### Mean nearest-neighbour distance and surface energy across a set of films with (100) faces that contain oxygen

Using MACE-MPA-0 calculations run in MACE, the mean nearest-neighbour distance and surface energy were determined for 12 films with (100) faces that contain oxygen. The results are shown below.

```
crystal        crystal structure    film  mean nearest-neighbour distance (Å)  surface energy (J/m²)
HfGeO4(100)                 Cmmm   6.5 Å                                 1.90                  0.509
IrWO4(100)                  Cmmm   9.9 Å                                 1.99                  1.132
TiGeO4(100)                 Cmmm   6.4 Å                                 1.85                  0.351
VO2(100)                    C2/m   5.7 Å                                 1.80                  0.438
PbSbBrO2(100)               I4mm   7.9 Å                                 2.34                  0.295
K4I2O(100)                I4/mmm  10.7 Å                                 2.87                  0.182
LiTiO2(100)             I4_1/amd   8.1 Å                                 1.99                  0.623
HfO2(100)               P4_2/nmc   8.9 Å                                 2.07                  1.410
ZrHfO4(100)                I-4m2   4.0 Å                                 2.02                  0.788
OsO2(100)                 rutile   6.7 Å                                 1.95                  1.708
LuInO3(100)                 C2/m   5.8 Å                                 2.16                  0.842
La2CuO4(100)              I4/mmm  10.0 Å                                 2.17                  0.908
```

The mean nearest-neighbour distance and the surface energy do not appear to be related in any consistent way for these crystals.